## Crystals of three elements, calculated minimum direct gaps

Logged here are 6 crystals of three elements with their minimum direct gaps, computed at the LAK level using VASP. The crystal structures had been relaxed beforehand with r2SCAN. Unlike the other columns, the mean atomic mass is not a computed quantity but follows from the formula.

```
crystal   structure  minimum direct gap (eV)  mean atomic mass (u)
TiGeO4        I-4m2                     3.23                    31
ScSbO4          I-4                     4.22                    38
Zn6SeS5        P3m1                     2.68                    53
NaBiO3          R-3                     1.85                    56
ZnCd7Se8       P3m1                     1.45                    93
AuSnAs           C2                     0.79                   130
```

The largest minimum direct gap in the table belongs to ScSbO4 (4.22 eV), and the smallest to AuSnAs (0.79 eV). Taken across the table, the crystals with the larger minimum direct gap mostly show the lower mean atomic mass. It does not hold for ScSbO4 against TiGeO4: minimum direct gap 4.22 eV against 3.23 eV, but mean atomic mass 38 u against 31 u, so the mean atomic mass of ScSbO4 is higher. Averaged over the 3 crystals that contain oxygen, the minimum direct gap is 3.10 eV. For the remainder the average is 1.64 eV.